For this exercise we calculated the mean nearest-neighbour distance and layer spacing of 18 sheets that contain molybdenum with PBE+D3(BJ), using VASP, and collected the results in the table.

| crystal | form | mean nearest-neighbour distance (Å) | layer spacing (Å) |
|---|---|---|---|
| TaMoS4 | 2 layers | 2.4224 | 5.98 |
| W2MoS6 | 2 layers | 2.4042 | 6.05 |
| MoS2 | turned 180°, S over Mo | 2.4003 | 6.06 |
| MoPBr | 3 layers | 2.4923 | 6.16 |
| MoSe2 | turned 180°, Se over Se | 2.5296 | 6.98 |
| W2MoSe2S4 | 2 layers | 2.4321 | 6.17 |
| ReMo3S8 | 2 layers | 2.3950 | 6.02 |
| WMo3S8 | 2 layers | 2.4010 | 6.03 |
| W2MoTeS5 | 2 layers | 2.4354 | 6.32 |
| WMo2SnTe8 | 2 layers | 2.7778 | 13.87 |
| MoAsI | 5 layers | 2.6254 | 6.37 |
| Mo2SeS3 | 2 layers | 2.4198 | 6.16 |
| TiMo3Se2S6 | 2 layers | 2.4191 | 5.95 |
| TaMoSe4 | 2 layers | 2.5537 | 6.31 |
| TaMoTe2S2 | 2 layers | 2.5308 | 6.77 |
| Nb3MoS8 | 2 layers | 2.4351 | 5.91 |
| W3MoSe2S6 | 2 layers | 2.4255 | 6.15 |
| MoTeS | turned 180°, S over Te | 2.5173 | 7.04 |

In most cases, the crystal with the larger mean nearest-neighbour distance also has the larger layer spacing. The tendency does not hold for Nb3MoS8 and MoS2. The mean nearest-neighbour distance of Nb3MoS8 is larger, 2.4351 Å against 2.4003 Å, but its layer spacing, 5.91 Å, is smaller than that of MoS2, 6.06 Å. TaMoS4 and W2MoS6 likewise do not follow the pattern, because TaMoS4 combines the larger mean nearest-neighbour distance (2.4224 Å versus 2.4042 Å) with a layer spacing that is smaller (5.98 Å versus 6.05 Å). Of the crystals in the table, WMo2SnTe8 has the largest mean nearest-neighbour distance, 2.7778 Å, and ReMo3S8 has the smallest, 2.3950 Å.